## Maximum gap near the Fermi level and maximum atomic spin moment in a set of point defects in crystals that contain zinc

For 7 point defects in crystals that contain zinc, the table gives the maximum gap near the Fermi level and maximum atomic spin moment. These values come from calculations with PW91, carried out in SIESTA. The geometry of each crystal comes from an earlier relaxation with PBE.

```
crystal      crystal structure                                           defect  max. gap near the Fermi level (eV)  max. spin moment of an atom (μB)
MgZn2O3                   P3m1                                          16.7% N                               0.307                               0.9
ZnSnO3                     R-3                                           25% Cu                               0.447                               0.6
ZnF2                    rutile  25% Ag, +1.6% biaxial strain in the (001) plane                               2.336                               0.5
MgZnCd2S2O2               Amm2                     Cd vacancy, cell of 31 atoms                               1.417                               0.4
Sc2ZnGeO6                   R3                                          4.17% F                               1.976                               0.3
Mg2ZnO3                   Immm                     Zn vacancy, cell of 29 atoms                               3.170                               0.2
MgZnW2O8                    P2                       Nb-doped, cell of 24 atoms                               2.951                               0.1
```

No crystal in the table exceeds the Zn vacancy in Mg2ZnO3 in maximum gap near the Fermi level, which reaches 3.170 eV there, and none falls below MgZn2O3 with 16.7% N, at 0.307 eV. As a rule, though not a strict one, the crystals with a larger maximum atomic spin moment are those with a smaller maximum gap near the Fermi level. ZnF2 with 25% Ag does not fit this tendency: its maximum atomic spin moment is larger than that of the Cd vacancy in MgZnCd2S2O2 (0.5 μB against 0.4 μB), yet its maximum gap near the Fermi level is larger (2.336 eV against 1.417 eV).